**Calculated density of states near the Fermi level and maximum atomic spin moment of crystals of four elements**

I calculated the density of states near the Fermi level and maximum atomic spin moment of 18 crystals of four elements with optB88-vdW, using SIESTA 5.4.2, and the values are collected below. All structures come from an earlier relaxation with PBEsol.

```
crystal	DOS within 0.2 eV of the Fermi level (states/eV per atom)	max. spin moment of an atom (μB)
SrLaFe2O6 (P4/mmm)	0.3	2.691
Ba2CoHgO4 (P4/mmm)	0.4	1.527
NbCrWN3 (Imm2)	0.4	2.595
FeRuBi2O6 (P4/mmm)	0.5	3.310
TaNbCrN3 (Imm2)	0.5	2.491
SrRu2PbO6 (I-42m)	0.6	0.929
MnFeNi3Pd3 (Amm2)	0.7	3.496
Fe2CoNi4Pt (Pmm2)	0.7	2.892
TiCrCN (R3m)	0.7	1.681
NaLaRu2O6 (P4/mmm)	0.7	0.238
MnFePd3Pt3 (Amm2)	0.7	3.715
Fe2Ni4PdPt (Pmm2)	0.8	3.014
MnFeCo3Pd3 (P4mm)	1.0	3.203
Fe2Ni4PtIr (Pmm2)	1.0	2.917
Fe3CoNiPt (P4mm)	1.0	2.863
MnFeCo3Pt3 (P4mm)	1.1	2.914
MnFeCo3Ni3 (P4mm)	1.2	2.598
AlCo4Ni2Pt (R-3m)	1.4	1.330
```

The maximum atomic spin moment ranges from 0.238 μB for NaLaRu2O6 to 3.715 μB for MnFePd3Pt3. The density of states near the Fermi level and the maximum atomic spin moment do not appear to be related in any clear way here. Replacing one element by the next in its group, as in MnFeCo3Ni3 2.598 μB, MnFeCo3Pd3 3.203 μB, MnFeCo3Pt3 2.914 μB, moves the maximum atomic spin moment up and down rather than steadily. For the 11 crystals that contain iron, the maximum atomic spin moment averages 3.056 μB, while the others average 1.542 μB.

Calculations of this kind leave open whether all of these crystals can be made. Some have only been proposed on paper.